Calculated elastic constant C12, transverse speed of sound and mean nearest-neighbour distance for crystals of space group I4/mmm

Calculated elastic constant C12, transverse speed of sound and mean nearest-neighbour distance of 7 crystals of space group I4/mmm. Method MACE-MPA-0, program MACE.

| crystal | C12 (GPa) | transverse speed of sound (km/s) | mean nearest-neighbour distance (Å) |
|---|---|---|---|
| Ba2La2CuO6 | 47.5 | 2.637 | 2.25 |
| Ba3Bi2O6 | 54.0 | 2.219 | 2.35 |
| Co8Pt | 93.9 | 3.224 | 2.46 |
| LaY3P4 | 30.6 | 3.520 | 2.86 |
| Zr2Hf3O10 | 270.0 | 3.317 | 2.21 |
| Sr4Sb2O | 19.9 | 2.386 | 2.86 |
| Ce2CuO4 | 147.4 | 2.776 | 2.20 |

Crystals with a higher elastic constant C12 mostly have a smaller mean nearest-neighbour distance. An exception is Co8Pt: its elastic constant C12 is higher than that of Ba2La2CuO6 (93.9 GPa against 47.5 GPa), yet its mean nearest-neighbour distance is larger (2.46 Å against 2.25 Å). Elastic constant C12 ranges from 19.9 GPa for Sr4Sb2O to 270.0 GPa for Zr2Hf3O10.